The table lists the electron affinity and band gap of 9 films with (110) faces, calculated with PBE0@PBE in GPAW. The crystal structures were relaxed beforehand with PBE.

| crystal | crystal structure | film | electron affinity (eV) | band gap (eV) |
|---|---|---|---|---|
| NaH(110) | rock salt | 6.8 Å | 0.8 | 4.6 |
| TlI(110) | rock salt | 10.1 Å | 2.3 | 4.0 |
| SiC(110) | zinc blende | 9.3 Å, H-capped | 2.4 | 3.6 |
| BN(110) | zinc blende | 5.1 Å | 3.0 | 4.8 |
| SiSe2(110) | I-42d | 6.0 Å | 3.7 | 3.5 |
| GaN(110) | zinc blende | 9.6 Å | 3.7 | 3.3 |
| GaP(110) | zinc blende | 9.7 Å | 3.8 | 2.3 |
| CdS(110) | zinc blende | 18.8 Å | 4.2 | 2.9 |
| ZnO(110) | zinc blende | 9.8 Å | 4.5 | 3.4 |

Band gap and electron affinity tend to run opposite ways: a larger band gap mostly means a smaller electron affinity. BN(110) and TlI(110) run against the tendency. BN(110) has the larger band gap, 4.8 eV against 4.0 eV, yet the larger electron affinity, 3.0 eV against 2.3 eV. Of these crystals, BN(110) has the largest band gap, at 4.8 eV, and GaP(110) the smallest band gap, at 2.3 eV.